Substitution energy and distance to the site's neighbours of lithium-doped crystals that contain gold

In this experiment 8 lithium-doped crystals that contain gold were calculated with r2SCAN in the unnamed code, and their substitution energy and distance to the site's neighbours are set out below.

```
crystal   crystal structure                                                               defect  substitution energy (eV)  mean distance to neighbours (Å)
LuAl7Au3               R-3c                                           Li-doped, cell of 44 atoms                       2.1                             2.57
AuSn              NiAs type                                           Li-doped, cell of 32 atoms                      -0.5                             2.82
In2AuSn2               C222                                           Li-doped, cell of 30 atoms                       0.3                             2.87
AuSb2                  Pa-3                                           Li-doped, cell of 24 atoms                       0.0                             2.77
AuPt                WC type                                           Li-doped, cell of 36 atoms                      -1.9                             2.80
LaAu                   Cmcm  Li-doped, −0.5% biaxial strain in the (001) plane, cell of 24 atoms                       2.0                             3.19
AgAu3                I4/mmm                                           Li-doped, cell of 32 atoms                      -1.0                             2.87
In2Au          antifluorite                                           Li-doped, cell of 24 atoms                       0.7                             2.79
```

- As far as this table goes, the substitution energy does not follow the distance to the site's neighbours in any clear way.
- Li-doped AuPt and Li-doped In2Au are close in distance to the site's neighbours, at 2.80 Å and 2.79 Å, yet distinctly apart in substitution energy, at -1.9 eV and 0.7 eV.
- The largest distance to the site's neighbours belongs to Li-doped LaAu (3.19 Å) and the smallest to Li-doped LuAl7Au3 (2.57 Å).

The defects are neutral, and their energies refer to atoms exchanged with the pure elements.